Crystals of space group Pm and their calculated transverse speed of sound and shear modulus

The table lists the transverse speed of sound and shear modulus of 10 crystals of space group Pm, calculated with EAM in LAMMPS.

| crystal | transverse speed of sound (km/s) | shear modulus (GPa) |
|---|---|---|
| FeCoNiPt | 1.96 | 50.13 |
| Al2Ni2CuAg5 | 2.07 | 35.43 |
| Fe6Co2Ni3Pt | 2.08 | 43.09 |
| Ta3AgW4 | 2.38 | 95.67 |
| Al2Co3Ni2Cu3 | 2.38 | 41.76 |
| Co10Ag3Pd | 2.39 | 53.77 |
| Co3Ni3Pd2 | 2.41 | 56.04 |
| Co10AgPd3 | 2.45 | 57.76 |
| Co3NiCu4 | 2.69 | 64.66 |
| Fe9CoPdPt | 2.80 | 79.48 |

Of all entries, the shear modulus is highest for Ta3AgW4, at 95.67 GPa, and lowest for Al2Ni2CuAg5, at 35.43 GPa. The table shows a tendency for transverse speed of sound and shear modulus to increase together: where the transverse speed of sound is higher, the shear modulus is mostly higher. The tendency does not hold for Co10AgPd3 compared with Ta3AgW4. Although the transverse speed of sound of Co10AgPd3 is higher, 2.45 km/s as opposed to 2.38 km/s, its shear modulus of 57.76 GPa is lower than the 95.67 GPa of Ta3AgW4. A close agreement in transverse speed of sound between Ta3AgW4 (2.38 km/s) and Co3Ni3Pd2 (2.41 km/s) is not reflected in their shear modulus, which is 95.67 GPa for Ta3AgW4 and 56.04 GPa for Co3Ni3Pd2.